For 9 point defects in crystals that contain hafnium, maximum shift of a host atom and outward shift of the neighbours were calculated with CHGNet 0.3.0 using the chgnet package. The results are listed below.

```
crystal     crystal structure                                                      defect  max. shift of a host atom (Å)  mean outward shift of neighbours (Å)
HfSi2GeO8                 I-4                   O vacancy (3-fold site), cell of 23 atoms                            0.8                                 0.760
Zr3HfO8                  Amm2                  Zr vacancy (site 2 of 2), cell of 23 atoms                            0.6                                 0.387
ZrHfO4                  P-4m2                                Hf vacancy, cell of 23 atoms                            0.3                                 0.322
ZrHf2Se3S3                  –  S vacancy (next to 2 Hf and 1 Zr), sheet, cell of 26 atoms                            0.3                                 0.242
HfVO4                    Cmmm                                 V vacancy, cell of 23 atoms                            0.4                                 0.200
HfTiO4                  I-4m2                                Ti vacancy, cell of 29 atoms                            0.4                                 0.191
ZrHfTi2N2                Cmmm                                Zr vacancy, cell of 23 atoms                            0.1                                 0.077
Ba2ZrHfO6              P4/mmm                         Hf-on-Zr antisite, cell of 40 atoms                            0.0                                -0.018
Zr2HfTiSi4                 Pm                  Zr vacancy (site 1 of 2), cell of 31 atoms                            0.1                                -0.082
```

The largest maximum shift of a host atom in the table belongs to the O vacancy in HfSi2GeO8 at 0.8 Å, the smallest to the Hf-on-Zr antisite in Ba2ZrHfO6 at 0.0 Å. Crystals with a larger outward shift of the neighbours mostly have a larger maximum shift of a host atom as well.

Compare the Hf vacancy in ZrHfO4 and the V vacancy in HfVO4: the Hf vacancy in ZrHfO4 has the larger outward shift of the neighbours (0.322 Å, 0.200 Å), yet its maximum shift of a host atom of 0.3 Å is smaller than that of the V vacancy in HfVO4, 0.4 Å. The 6 entries that contain zirconium have an average maximum shift of a host atom of 0.2 Å, compared with 0.5 Å for all other entries.